Below are the density and volume per atom of 9 elemental crystals. The values are results of r2SCAN calculations carried out with the unnamed code.

```json
[
  {"crystal": "Y (P3_121)", "density (g/cm³)": 4.42, "volume per atom (Å³)": 33.37},
  {"crystal": "F (C2/c)", "density (g/cm³)": 2.23, "volume per atom (Å³)": 14.15},
  {"crystal": "Cd (P-1)", "density (g/cm³)": 8.27, "volume per atom (Å³)": 22.56},
  {"crystal": "C (P6_3mc)", "density (g/cm³)": 2.17, "volume per atom (Å³)": 9.20},
  {"crystal": "Te (R-3m)", "density (g/cm³)": 6.54, "volume per atom (Å³)": 32.39},
  {"crystal": "Ru (I4_1/amd)", "density (g/cm³)": 11.03, "volume per atom (Å³)": 15.21},
  {"crystal": "S (R-3)", "density (g/cm³)": 2.09, "volume per atom (Å³)": 25.43},
  {"crystal": "Cl (P3_121)", "density (g/cm³)": 2.04, "volume per atom (Å³)": 28.87},
  {"crystal": "Sr (I4_1/amd)", "density (g/cm³)": 2.62, "volume per atom (Å³)": 55.52}
]
```

The highest density in the table is that of Ru, 11.03 g/cm³, and the lowest is that of Cl, 2.04 g/cm³. The values show no clear connection between density and volume per atom. Mean atomic mass divided by volume per atom gives the density. With units of u and Å³, a factor of 1.6605 is needed to express it in g/cm³.